Using the chgnet package and CHGNet 0.3.0, I worked out the lattice parameter a and minimum optical phonon frequency of 8 crystals with the Heusler structure. The results are gathered in the table.

| crystal | a (Å) | min. optical phonon at Γ (cm⁻¹) |
|---|---|---|
| MnNi2Ge | 5.79 | 15 |
| MgInAg2 | 6.77 | 51 |
| MnAlRu2 | 5.98 | -50 |
| MnNi2Sn | 6.04 | 102 |
| ScInAg2 | 6.80 | 72 |
| Ca2AuAs | 7.30 | 37 |
| MnAlNi2 | 5.78 | 122 |
| MnInNi2 | 6.05 | 96 |

Here the lattice parameter a and the minimum optical phonon frequency appear to go their own ways. For MnNi2Ge and MnAlNi2, the lattice parameters a of 5.79 Å and 5.78 Å are practically the same, while the minimum optical phonon frequencies of 15 cm⁻¹ and 122 cm⁻¹ differ clearly.

If I sort the table by minimum optical phonon frequency, MnAlNi2 comes out on top at 122 cm⁻¹ and MnAlRu2 at the bottom at -50 cm⁻¹. The 4 crystals that contain nickel have a mean minimum optical phonon frequency of 84 cm⁻¹, the others one of 28 cm⁻¹. Where the table shows a negative phonon frequency, the value is in fact imaginary, which signals that the structure cannot remain stable in this form.